## Films that contain phosphorus: electron affinity, ionisation energy and minimum direct gap

We calculated the electron affinity, ionisation energy and minimum direct gap of 10 films that contain phosphorus with rSCAN in GPAW 26.7.0, and the table summarizes the results. All structures used here were first relaxed with PBEsol.

```json
[
  {"crystal": "Ga4Sb2AsP(010)", "crystal structure": "Cm", "film": "8.3 Å", "electron affinity (eV)": 4.1, "ionisation energy (eV)": 5.1, "minimum direct gap (eV)": 1.6},
  {"crystal": "BP(10-10)", "crystal structure": "wurtzite", "film": "13.8 Å", "electron affinity (eV)": 4.5, "ionisation energy (eV)": 5.1, "minimum direct gap (eV)": 1.7},
  {"crystal": "Al2GaAsP2(010)", "crystal structure": "Imm2", "film": "17.6 Å", "electron affinity (eV)": 4.4, "ionisation energy (eV)": 5.6, "minimum direct gap (eV)": 1.9},
  {"crystal": "GaInP2(11-20)", "crystal structure": "R3m", "film": "8.0 Å", "electron affinity (eV)": 4.0, "ionisation energy (eV)": 5.6, "minimum direct gap (eV)": 2.0},
  {"crystal": "GaP(110)", "crystal structure": "zinc blende", "film": "7.7 Å", "electron affinity (eV)": 4.2, "ionisation energy (eV)": 5.7, "minimum direct gap (eV)": 2.1},
  {"crystal": "AlGaInP3(11-20)", "crystal structure": "P3m1", "film": "7.9 Å", "electron affinity (eV)": 4.2, "ionisation energy (eV)": 5.8, "minimum direct gap (eV)": 1.9},
  {"crystal": "AlP(110)", "crystal structure": "zinc blende", "film": "5.8 Å", "electron affinity (eV)": 5.3, "ionisation energy (eV)": 5.8, "minimum direct gap (eV)": 0.8},
  {"crystal": "AlGa2AsP2(11-20)", "crystal structure": "P3m1", "film": "3.9 Å", "electron affinity (eV)": 3.8, "ionisation energy (eV)": 5.9, "minimum direct gap (eV)": 2.4},
  {"crystal": "Al4AsP3(010)", "crystal structure": "Cm", "film": "9.8 Å", "electron affinity (eV)": 4.7, "ionisation energy (eV)": 5.9, "minimum direct gap (eV)": 1.4},
  {"crystal": "GaAlP2(100)", "crystal structure": "Pmn2_1", "film": "3.8 Å", "electron affinity (eV)": 3.8, "ionisation energy (eV)": 6.2, "minimum direct gap (eV)": 2.5}
]
```

The minimum direct gap ranges from 0.8 eV for AlP(110) to 2.5 eV for GaAlP2(100). Crystals with a larger electron affinity mostly have a smaller minimum direct gap, though this is a tendency and not a strict rule.

Al2GaAsP2(010) and Ga4Sb2AsP(010) go against this trend. Al2GaAsP2(010) has the larger electron affinity of the two (4.4 eV against 4.1 eV), yet its minimum direct gap (1.9 eV) is larger than that of Ga4Sb2AsP(010) (1.6 eV). Of the crystals in the table, 7 contain gallium. Their mean minimum direct gap is 2.1 eV, while the others average 1.3 eV.